## Crystals that contain arsenic and their minimum direct gap, density and volume per atom

For 6 crystals that contain arsenic, the minimum direct gap, density and volume per atom were calculated with LDA. The program used was Quantum ESPRESSO 7.5. The table below shows the results. Only the mean atomic mass does not come from the calculations. It is computed from the formula. Compared with measurements, LDA usually underestimates volumes slightly and so overestimates densities slightly.

| crystal | minimum direct gap (eV) | density (g/cm³) | volume per atom (Å³) | mean atomic mass (u) |
|---|---|---|---|---|
| GaInAsP (P3m1) | 0.3 | 5.165 | 23.35 | 72.61 |
| Ga3SbAsP (Imm2) | 0.3 | 5.269 | 22.95 | 72.80 |
| B2SbAs (P-4m2) | 0.4 | 5.899 | 15.36 | 54.58 |
| AlGa2As3 (P3m1) | 0.8 | 4.885 | 22.16 | 65.20 |
| IrAsSe (P2_13) | 1.8 | 11.131 | 17.21 | 115.37 |
| CsHgAs3O6 (R3) | 1.9 | 5.200 | 18.99 | 59.48 |

Of all crystals in the table, GaInAsP has the largest volume per atom and B2SbAs the smallest. In general, the density is lower where the volume per atom is larger, although there are exceptions.

GaInAsP and AlGa2As3 do not follow this tendency. GaInAsP has the larger volume per atom (23.35 Å³ against 22.16 Å³), but its density is higher (5.165 g/cm³ against 4.885 g/cm³). Compare the two quantities that make up density. The volume per atom is larger for GaInAsP, which on its own would lower its density. The mean atomic mass, 72.61 u for GaInAsP against 65.20 u for AlGa2As3, is also larger, and this effect is stronger. That is why GaInAsP is the denser of the two. Averaged over the 3 crystals that contain gallium, the volume per atom is 22.82 Å³. Averaged over the rest, it is 17.19 Å³.